For each of 7 films with (11-20) faces, the table shows the minimum direct gap, ionisation energy and electron affinity. These figures were computed with HSE06, using VASP. The structures were relaxed with a different method, PBEsol, before these calculations.

| crystal | crystal structure | film | minimum direct gap (eV) | ionisation energy (eV) | electron affinity (eV) |
|---|---|---|---|---|---|
| MgCdTe2(11-20) | R3m | 9.2 Å | 2.746 | 6.085 | 3.34 |
| WO3(11-20) | P6/mmm | 12.3 Å | 1.977 | 8.067 | 6.41 |
| ZnHgSeS(11-20) | P3m1 | 8.0 Å | 2.198 | 6.191 | 3.99 |
| ScInSO(11-20) | – | 7 Å, O at the surface | 2.135 | 4.757 | 2.87 |
| Ge2TeS(11-20) | R3m | 4.0 Å | 1.533 | 5.210 | 3.76 |
| AlIn2SbAs2(11-20) | P3m1 | 8.6 Å | 1.707 | 5.329 | 3.73 |
| Al3In2P5(11-20) | R3m | 6.0 Å | 1.247 | 5.948 | 4.76 |

At one end of the electron affinity column stands WO3(11-20) with 6.41 eV. At the other end stands ScInSO(11-20) with 2.87 eV. Where the electron affinity is larger, the ionisation energy is mostly higher too.

Ge2TeS(11-20) and MgCdTe2(11-20) go against this. Although Ge2TeS(11-20) has the larger electron affinity of the two (3.76 eV and 3.34 eV), its ionisation energy of 5.210 eV is lower than the 6.085 eV of MgCdTe2(11-20). Crystals that contain sulfur, 3 in all, average 3.54 eV in electron affinity, against 4.56 eV for the rest.